# Calculated values of net spin moments per atom, crystals that contain vanadium

The following 9 crystals that contain vanadium were calculated with LDA+U in GPAW. The table gives their net spin moments per atom. Before the present calculations, each structure was relaxed with PBEsol. No calculation is needed for the mean atomic mass, which is fixed by the formula.

```
crystal,mean atomic mass (u),net moment per atom (μB)
HfTi2VO8 (Cmmm),37.8,0.1
VSiN2F2 (Pm),24.2,0.2
TiVO4 (Pnc2),27.1,0.2
VSnN2F2 (Pm),39.3,0.2
NaVO2 (C2/m),26.5,0.0
VTeF2 (P4/mmm),54.1,0.5
V2MoSe6 (P4_2/mnm),74.6,0.3
VSe2 (rutile),69.6,0.4
TiV2WO8 (Pm),38.5,0.3
```

VTeF2 shows the largest net spin moment per atom in the table (0.5 μB). The smallest net spin moment per atom belongs to NaVO2 (0.0 μB). The net spin moment per atom mostly increases along with the mean atomic mass, with some exceptions. HfTi2VO8 is an exception to this: its mean atomic mass is higher than that of VSiN2F2 (37.8 u against 24.2 u), yet its net spin moment per atom is smaller (0.1 μB against 0.2 μB). The 4 crystals that contain oxygen have a mean net spin moment per atom of 0.1 μB, against 0.3 μB for the others.

Calculations of this kind do not show whether all of these crystals can be made. Some of them exist only on paper.